In the table that follows, 7 crystals of space group P-6m2 are listed together with their mean nearest-neighbour distance and density, as calculated with PBEsol in the unnamed plane-wave code. No calculation enters the mean atomic mass, which is fixed by the formula of each crystal.

```
crystal    mean atomic mass (u)  mean nearest-neighbour distance (Å)  density (g/cm³)
NiCu11                       63                                 2.51            9.341
Li2AsCl                      31                                 2.52            2.828
AlInSn4N2                    81                                 2.58            6.923
Mn3Fe3Sn2                    71                                 2.49            8.975
TaMo2CN2                     69                                 2.18           11.184
Ta2MoN3                      83                                 2.20           13.297
CaMg14W                      35                                 3.01            2.635
```

Of all entries, the density of Ta2MoN3 is the highest, with 13.297 g/cm³. The density of CaMg14W is the lowest, with 2.635 g/cm³. The mean nearest-neighbour distance tends to be smaller where the density is higher. Comparison of NiCu11 with Mn3Fe3Sn2 shows a departure from this pattern. The density of NiCu11 is higher (9.341 g/cm³ compared with 8.975 g/cm³), whereas its mean nearest-neighbour distance is larger (2.51 Å compared with 2.49 Å). A mean density of 10.468 g/cm³ is obtained for the 3 crystals that contain nitrogen, as compared with 5.945 g/cm³ for the others.